Calculations with GLLB-SC in GPAW 26.7.0 give the effective hole masses for the 9 crystals of three elements in the table below. The atomic positions and cell shapes come from an earlier relaxation with PBEsol. The mean atomic mass is fixed by the composition, so it is given here without any calculation.

\begin{tabular}{lrrr}
\hline
crystal & structure & hole mass (mₑ) & mean atomic mass (u) \\
\hline
AlGaO3 & C2/m & 5.2 & 28.9 \\
Mg5Cd3S8 & P-4 & 0.7 & 44.7 \\
Zn3CdTe4 & Cm & 0.2 & 102.4 \\
SiSnC2 & R3m & 0.4 & 42.7 \\
GaInO3 & Cm & 1.6 & 46.5 \\
NaSbTe2 & R-3m & 0.5 & 100.0 \\
Ge4SnTe5 & Cm & 0.1 & 104.7 \\
HfSi5N8 & I-4 & 1.7 & 30.8 \\
Tl3AsS3 & R3m & 0.5 & 112.0 \\
\hline
\end{tabular}

If we compare two crystals, the one with the larger effective hole mass will in most cases have the lower mean atomic mass. GaInO3 and SiSnC2 go against this. Although GaInO3 has the larger effective hole mass of the two (1.6 mₑ and 0.4 mₑ), its mean atomic mass of 46.5 u is higher than the 42.7 u of SiSnC2. The effective hole mass ranges from 0.1 mₑ for Ge4SnTe5 up to 5.2 mₑ for AlGaO3.